Listed here are the ionisation energy, electron affinity and minimum direct gap of 8 films with (11-20) faces that contain phosphorus. All values were obtained from HSE03 calculations run in VASP 6.6.1. Structural relaxation was done separately with PBE, and the relaxed structures were used as input.

| crystal | crystal structure | film | ionisation energy (eV) | electron affinity (eV) | minimum direct gap (eV) |
|---|---|---|---|---|---|
| Al2AsP(11-20) | R3m | 6.0 Å | 5.796 | 4.98 | 0.813 |
| AlGa2SbP2(11-20) | P3m1 | 6.1 Å | 5.415 | 4.70 | 0.729 |
| B2SbP(11-20) | P3m1 | 8.7 Å | 5.082 | 4.32 | 1.173 |
| Al5As3P2(11-20) | R3m | 8.0 Å | 5.864 | 4.12 | 1.993 |
| Al5As4P(11-20) | R3m | 8.0 Å | 5.790 | 4.09 | 1.970 |
| Ga4As3P(11-20) | R3m | 10.1 Å | 5.339 | 4.00 | 1.508 |
| Al2In2AsP3(11-20) | – | 8 Å, As at the surface | 5.709 | 3.77 | 2.235 |
| In2PN(11-20) | P3m1 | 3.9 Å | 5.800 | 3.59 | 2.316 |

The largest electron affinity in the table is found for Al2AsP(11-20) (4.98 eV), and the smallest electron affinity for In2PN(11-20) (3.59 eV). A larger minimum direct gap mostly goes together with a smaller electron affinity in this table. A counterexample is given by Al5As3P2(11-20) and Ga4As3P(11-20). Although Al5As3P2(11-20) has the larger minimum direct gap (1.993 eV against 1.508 eV), a larger electron affinity is obtained for it (4.12 eV against 4.00 eV).